Listed: 11 crystals of two elements, with their maximum atomic spin moment and Fermi velocity from PBE calculations in PySCF 2.15.1.

```
crystal,structure,max. spin moment of an atom (μB),mean Fermi velocity (×10⁵ m/s)
MnSe,NiAs type,4.5,3.9
MnCu3,P4/mmm,3.8,5.6
GaFe3,Fm-3m,2.4,2.6
NdO,rock salt,3.7,3.0
NiPt,WC type,0.8,2.5
NdS,rock salt,3.6,1.9
PrP,rock salt,2.3,0.3
ErSb,rock salt,2.7,0.6
PrHg2,P6/mmm,2.7,1.0
FeCo,CsCl type,2.9,4.5
ErS,zinc blende,2.0,0.2
```

- Crystals with a higher Fermi velocity mostly have a larger maximum atomic spin moment as well.
- This does not hold for NiPt and ErSb. The Fermi velocity of NiPt, 2.5 ×10⁵ m/s, exceeds the 0.6 ×10⁵ m/s of ErSb, but the maximum atomic spin moment of NiPt is smaller: 0.8 μB against 2.7 μB.
- GaFe3 and NdS also depart from the tendency: the Fermi velocity of GaFe3, 2.6 ×10⁵ m/s, is higher than that of NdS, 1.9 ×10⁵ m/s, but the maximum atomic spin moment of GaFe3, 2.4 μB, is smaller than that of NdS, 3.6 μB.